**Crystals that contain tin: band gap and mean nearest-neighbour distance**

Using VASP 6.6.1 at the r2SCAN+D3(BJ) level, we obtain the band gap and mean nearest-neighbour distance for 7 crystals that contain tin. The table below summarizes them.

```
crystal                     band gap (eV)  mean nearest-neighbour distance (Å)
GeSnTeSe (P-6m2)                     0.46                               2.7299
TiSn2Se5S (P3m1)                     0.28                               2.6298
Zr2HfSnSe8 (Cm)                      0.37                               2.6699
Hf2SnTeS5 (P3m1)                     0.00                               2.5838
WSnTeS3 (P3m1)                       0.00                               2.5684
TiSnSe2S2 (Cm)                       0.00                               2.5122
CsSnBr3 (cubic perovskite)           0.56                               3.1392
```

If we separate the 4 crystals that contain sulfur from the rest, their mean band gap is 0.07 eV, against 0.46 eV for the remainder. A larger band gap tends to go with a larger mean nearest-neighbour distance in this table.